# Computed minimum direct gap, mean nearest-neighbour distance and density for crystals of three elements

For 15 crystals of three elements, I ran r2SCAN+D3(BJ)-ATM calculations in the unnamed code and collected the minimum direct gap, mean nearest-neighbour distance and density in the table below. The calculations do not produce the mean atomic mass. It is taken from the formula.

| crystal | minimum direct gap (eV) | mean nearest-neighbour distance (Å) | mean atomic mass (u) | density (g/cm³) |
|---|---|---|---|---|
| H2C3S2 (P2_1/c) | 1.43 | 1.31 | 14.60 | 1.766 |
| Cd5Te4Se (R3m) | 0.86 | 2.77 | 115.14 | 5.717 |
| MgCdO2 (I-42d) | 1.69 | 2.02 | 42.18 | 5.103 |
| Sn2SeS3 (Cm) | 1.57 | 2.59 | 68.76 | 4.735 |
| TaBiBr8 (P2/m) | 0.79 | 2.58 | 102.92 | 5.265 |
| Ga6As5P (P3m1) | 1.08 | 2.42 | 68.66 | 5.167 |
| Zn5Se2S3 (R3m) | 2.13 | 2.35 | 58.10 | 4.688 |
| TaNbSe5 (P1) | 0.38 | 2.51 | 95.53 | 5.998 |
| MgCdSe2 (I-42d) | 2.17 | 2.58 | 73.66 | 4.504 |
| GaIn3Se4 (Cm) | 0.87 | 2.57 | 91.26 | 5.318 |
| ScBN2 (R-3m) | 2.48 | 1.98 | 20.95 | 4.191 |
| GaCuO2 (P6_3/mmc) | 2.23 | 1.88 | 41.32 | 6.346 |
| ZrHfO4 (I-4m2) | 4.86 | 2.06 | 55.62 | 6.540 |
| HfSiO4 (Cmmm) | 2.43 | 1.84 | 45.10 | 7.418 |
| MgZnTe2 (Pmc2_1) | 2.21 | 2.68 | 86.22 | 4.658 |

The mean atomic mass and the minimum direct gap tend to move in opposite directions in this table. ZrHfO4 and H2C3S2 go against this: the mean atomic mass of ZrHfO4 is higher (55.62 u against 14.60 u), yet its minimum direct gap is larger (4.86 eV against 1.43 eV).